## Computed outward shift of the neighbours and maximum atomic spin moment for a set of point defects in crystals that contain phosphorus

For 6 point defects in crystals that contain phosphorus, the outward shift of the neighbours and maximum atomic spin moment listed here were obtained from calculations with r2SCAN, carried out in GPAW.

```
crystal   crystal structure                                             defect  mean outward shift of neighbours (Å)  max. spin moment of an atom (μB)
Al6As5P                  Pm  As-on-Al antisite (site 5 of 6), cell of 24 atoms                                 0.120                              0.00
AlP                    Pa-3                        P vacancy, cell of 31 atoms                                -0.099                              0.06
Al2AsP                  R3m                        P vacancy, cell of 27 atoms                                -0.155                              0.07
Al3SbAsP               P3m1                       Sb vacancy, cell of 23 atoms                                -0.217                              0.08
Al4As3P                Pmm2                        P vacancy, cell of 31 atoms                                -0.175                              0.10
Na3P               P6_3/mmc         Na vacancy (9-fold site), cell of 23 atoms                                -0.265                              0.11
```

The largest outward shift of the neighbours in the table belongs to the As-on-Al antisite in Al6As5P (0.120 Å). The smallest is that of the Na vacancy in Na3P (-0.265 Å). In general, a larger outward shift of the neighbours is accompanied by a smaller maximum atomic spin moment, though the relation is not strict. The tendency does not hold for the P vacancy in Al4As3P and the Sb vacancy in Al3SbAsP. With an outward shift of the neighbours of -0.175 Å, the P vacancy in Al4As3P lies above the Sb vacancy in Al3SbAsP at -0.217 Å, yet the maximum atomic spin moment of the P vacancy in Al4As3P is larger, with 0.10 μB against 0.08 μB.